Calculated here with SevenNet-l3i5 in SevenNet 0.13.0: mean nearest-neighbour distance, maximum zone-centre phonon frequency without LO shift and minimum optical phonon frequency of 9 crystals of space group P-3m1, one row per crystal.

```
crystal,mean nearest-neighbour distance (Å),"max. phonon at Γ, no LO shift (cm⁻¹)",min. optical phonon at Γ (cm⁻¹)
TiAl4C4,2.02,826,78
Ba2SrNb3O9,2.23,581,67
Ba2SrO3,2.72,378,55
CsCu3O2,2.12,565,34
ZnCoTe2,2.67,141,30
Al2Pt9Ge,2.76,225,-44
SrMg2F6,2.13,484,-82
Sr3Nb2SnO9,2.21,717,-116
Ca4Nb2O9,2.10,859,-215
```

At the top of the range sits TiAl4C4, with a minimum optical phonon frequency of 78 cm⁻¹. Ca4Nb2O9 is at the bottom with -215 cm⁻¹. Knowing the minimum optical phonon frequency of a crystal here says little about its maximum zone-centre phonon frequency without LO shift. Among the 3 crystals that contain niobium, the mean minimum optical phonon frequency comes to -88 cm⁻¹, while the others have a mean of 12 cm⁻¹.

Imaginary frequencies are written as negative numbers in the phonon table. Any one of them shows that the structure is unstable in this form.